For 6 crystals that contain ruthenium, the degree of spin polarisation near the Fermi level, formation energy and maximum atomic spin moment were calculated with HSE06 using the unnamed plane-wave code. The results are collected in the following table.

```
crystal            degree of spin polarisation (%)  formation energy (eV/atom)  max. spin moment of an atom (μB)
Fe7Ru (Fm-3m)                                 71.0                      0.0396                               3.3
Ca2LiRuO6 (I4/m)                             100.0                     -1.7466                               0.7
Ni2Ru2SiGe (P4mm)                             50.9                     -0.4212                               1.3
NiRuGe (P4/nmm)                               46.9                     -0.2746                               1.3
Fe2RuSn (F-43m)                               31.7                     -0.0558                               3.2
Sr2LiRuO6 (I4/m)                             100.0                     -1.7778                               0.6
```

A higher formation energy generally goes together with a larger maximum atomic spin moment in this table.